The rows hold 9 crystals of four elements. Their density of states near the Fermi level and formation energy are calculated values, obtained with PBE in VASP. The mean atomic mass was not computed. It is read off the chemical formula.

| crystal | DOS within 0.2 eV of the Fermi level (states/eV per atom) | formation energy (eV/atom) | mean atomic mass (u) |
|---|---|---|---|
| CrRuCN (R3m) | 0.83 | 0.27 | 44.8 |
| TiGaInAs3 (P3m1) | 0.51 | −0.23 | 76.2 |
| HgPbBiAs (R3m) | 0.49 | 0.18 | 172.9 |
| BaNiSbF (P4/nmm) | 0.48 | −1.79 | 84.2 |
| Zr2HfTiN4 (P4mm) | 0.38 | −1.72 | 58.1 |
| Zr2Hf2CN3 (R-3m) | 0.30 | −1.58 | 74.2 |
| Ni2PtIrSi4 (Pm) | 0.29 | −0.60 | 77.1 |
| ZrHf4C4O (R3m) | 0.28 | −1.34 | 86.9 |
| KNb2AlO6 (P4/mmm) | 0.20 | −2.21 | 34.8 |

The density of states near the Fermi level ranges from 0.20 states/eV per atom for KNb2AlO6 to 0.83 states/eV per atom for CrRuCN. Formation energy and density of states near the Fermi level go together, as a rule. A higher formation energy mostly comes with a higher density of states near the Fermi level. Exceptions exist. Take Ni2PtIrSi4: its formation energy, −0.60 eV/atom, is higher than that of BaNiSbF, −1.79 eV/atom. Yet its density of states near the Fermi level, 0.29 states/eV per atom, is lower than that of BaNiSbF, 0.48 states/eV per atom. Compare also ZrHf4C4O and Zr2HfTiN4. ZrHf4C4O has the higher formation energy: −1.34 eV/atom, while Zr2HfTiN4 has −1.72 eV/atom. Its density of states near the Fermi level is nevertheless lower: 0.28 states/eV per atom, while Zr2HfTiN4 has 0.38 states/eV per atom.